## Crystals of space group R-3m: band gaps

For 11 crystals of space group R-3m, the table gives the band gaps calculated with r2SCAN+D3(BJ) in GPAW. Before these calculations, all structures were relaxed with PBE. The column for mean atomic mass is derived from the formula alone.

| crystal | mean atomic mass (u) | band gap (eV) |
|---|---|---|
| HgPb | 203.89 | 0.00 |
| InHg | 157.70 | 0.00 |
| BaGaCu2 | 83.54 | 0.00 |
| InP | 72.90 | 0.80 |
| LaCuO2 | 58.61 | 2.80 |
| BaMgS2 | 56.44 | 2.34 |
| MgZnO2 | 30.42 | 3.12 |
| Al2CS | 24.51 | 0.32 |
| BP | 20.89 | 0.96 |
| Na2HCl | 20.61 | 4.54 |
| B6P | 13.69 | 2.67 |

Band gap and mean atomic mass tend to move in opposite directions here: a higher mean atomic mass mostly comes with a smaller band gap. LaCuO2 and Al2CS go against this tendency. The mean atomic mass of LaCuO2 is higher (58.61 u against 24.51 u), but its band gap is larger (2.80 eV against 0.32 eV). The mean atomic mass of BP is 20.89 u, close to the 20.61 u of Na2HCl, yet the band gap is 0.96 eV against 4.54 eV.